The table below lists the density, volume per atom and formation energy of 7 crystals that contain tellurium, calculated with PBE+D3(BJ) in Quantum ESPRESSO.

```
crystal    structure  density (g/cm³)  volume per atom (Å³)  formation energy (eV/atom)
GaInTe2          R3m            5.683                 32.12                     -0.2688
In4TeSe2S       P3m1            5.376                 30.00                     -0.4331
InBiTeSe2        R3m            7.158                 28.27                     -0.3457
Ga4Te2SeS       P3m1            5.074                 26.39                     -0.4238
In6TeSe4S         Cm            6.128                 26.29                     -0.4575
Al4TeSeS2       P3m1            3.240                 24.26                     -0.6445
Al4TeSeS2        R3m            3.241                 24.25                     -0.6443
```

In most cases, the crystal with the higher density also has the higher formation energy. An example that does not fit is In6TeSe4S, whose density (6.128 g/cm³) is higher than that of Ga4Te2SeS (5.074 g/cm³), although its formation energy (-0.4575 eV/atom) is lower than that of Ga4Te2SeS (-0.4238 eV/atom). At the top of the range in density sits InBiTeSe2 with 7.158 g/cm³, and at the bottom Al4TeSeS2 (P3m1) with 3.240 g/cm³.